Maximum atomic spin moment and maximum shift of a host atom computed for lithium interstitials

The maximum atomic spin moment and maximum shift of a host atom given below for 12 lithium interstitials come from calculations with PBEsol in VASP.

<table>
<tr><th>crystal</th><th>crystal structure</th><th>defect</th><th>max. spin moment of an atom (μB)</th><th>max. shift of a host atom (Å)</th></tr>
<tr><td>Al3BN4</td><td>P-42m</td><td>Li interstitial, +2.4% biaxial strain in the (001) plane, cell of 33 atoms</td><td>0.162</td><td>0.81</td></tr>
<tr><td>TiPbBi2O6</td><td>R3</td><td>Li interstitial, cell of 31 atoms</td><td>0.169</td><td>0.59</td></tr>
<tr><td>CoO</td><td>R-3m</td><td>Li interstitial, cell of 29 atoms</td><td>2.257</td><td>0.39</td></tr>
<tr><td>ZrHfO4</td><td>I4_1/a</td><td>Li interstitial, cell of 25 atoms</td><td>0.156</td><td>0.30</td></tr>
<tr><td>Zr3HfO8</td><td>Amm2</td><td>Li interstitial, cell of 25 atoms</td><td>0.135</td><td>0.26</td></tr>
<tr><td>Y2O3</td><td>Ia-3</td><td>Li interstitial, cell of 41 atoms</td><td>0.061</td><td>0.24</td></tr>
<tr><td>Y2HfTiO7</td><td>Cm</td><td>Li interstitial, cell of 34 atoms</td><td>0.584</td><td>0.23</td></tr>
<tr><td>ZrHf3O8</td><td>I-42m</td><td>Li interstitial, cell of 25 atoms</td><td>0.177</td><td>0.23</td></tr>
<tr><td>ZrHf2TiO8</td><td>P-42m</td><td>Li interstitial, cell of 25 atoms</td><td>0.424</td><td>0.19</td></tr>
<tr><td>YClO</td><td>P4/nmm</td><td>Li interstitial, cell of 25 atoms</td><td>0.097</td><td>0.18</td></tr>
<tr><td>TiO2</td><td>Pbcn</td><td>Li interstitial, cell of 25 atoms</td><td>0.130</td><td>0.18</td></tr>
<tr><td>CrWO4</td><td>P-42_1m</td><td>Li interstitial, cell of 25 atoms</td><td>1.575</td><td>0.15</td></tr>
</table>

Of all the crystals listed, the Li interstitial in CoO has the largest maximum atomic spin moment (2.257 μB) and the Li interstitial in Y2O3 the smallest (0.061 μB). No consistent trend links the maximum atomic spin moment to the maximum shift of a host atom in these data.